## Sheets that contain tellurium: calculated ionisation energy and electron affinity

This table summarises the ionisation energy and electron affinity of 14 sheets that contain tellurium. Each value comes from a PBE0@PBE calculation run in GPAW. Before these calculations, all structures had been relaxed with PBE.

\begin{tabular}{lrr}
\hline
crystal & ionisation energy (eV) & electron affinity (eV) \\
\hline
Ge4Te3Se & 4.790 & 2.9 \\
MoTe2 & 5.328 & 3.2 \\
PtTe2 & 5.371 & 3.7 \\
As2Te3 & 5.384 & 3.9 \\
Mo3Te4Se2 & 5.435 & 3.1 \\
Mo3Te2Se4 & 5.564 & 3.1 \\
Sb4Te5S & 5.602 & 3.7 \\
GaTe & 6.021 & 3.3 \\
GaInTe2 & 6.053 & 3.4 \\
Bi2Te3 & 6.102 & 4.1 \\
Bi4Te3S3 & 6.196 & 4.6 \\
BiSbTeSe2 & 6.256 & 4.4 \\
Hf3TeSeS4 & 6.549 & 4.3 \\
TlTeCl & 7.405 & 5.1 \\
\hline
\end{tabular}

Of the crystals listed, TlTeCl has the highest ionisation energy (7.405 eV) and Ge4Te3Se the lowest (4.790 eV). There is a broad tendency for a larger electron affinity to go with a higher ionisation energy. The tendency does not hold for As2Te3 and GaTe. The electron affinity is 3.9 eV for As2Te3 and 3.3 eV for GaTe, while the ionisation energy is 5.384 eV and 6.021 eV respectively, so the ionisation energy of As2Te3 is lower.